### Crystals of four elements: band gaps

The table below lists the calculated band gaps of 10 crystals of four elements, obtained with G0W0@PBE in VASP 6.6.1. All geometries come from an earlier relaxation with rev-vdW-DF2. The mean atomic mass is not a calculated result: it follows directly from the formula.

| crystal | structure | band gap (eV) | mean atomic mass (u) |
|---|---|---|---|
| Ge3PbTe3S | Pm | 0.44 | 105 |
| Ge3SnTe2S2 | Pm | 0.67 | 82 |
| Mo4Te2Se3S3 | Pm | 1.02 | 81 |
| Ge3SnSe2S2 | Pm | 1.03 | 70 |
| PtSn2SeS5 | P3m1 | 1.12 | 75 |
| ScGe2BiS5 | P3m1 | 1.19 | 62 |
| HfSn2SeS5 | P3m1 | 1.40 | 73 |
| Ga2B2AsN3 | Pmm2 | 1.86 | 35 |
| SiAs2TeO8 | Pm | 2.90 | 36 |
| AlGa2BN4 | P3m1 | 3.67 | 29 |

Of all entries, AlGa2BN4 shows the largest band gap (3.67 eV), while Ge3PbTe3S shows the smallest (0.44 eV). Mean atomic mass and band gap tend to move in opposite directions here, a higher mean atomic mass mostly coming with a smaller band gap. Compare PtSn2SeS5 with Ge3SnSe2S2. With 75 u against 70 u, PtSn2SeS5 has the higher mean atomic mass, and still its band gap is larger: 1.12 eV against 1.03 eV. Splitting the table helps. For the 7 crystals that contain sulfur, the mean band gap is 0.98 eV, and for the remaining ones it is 2.81 eV.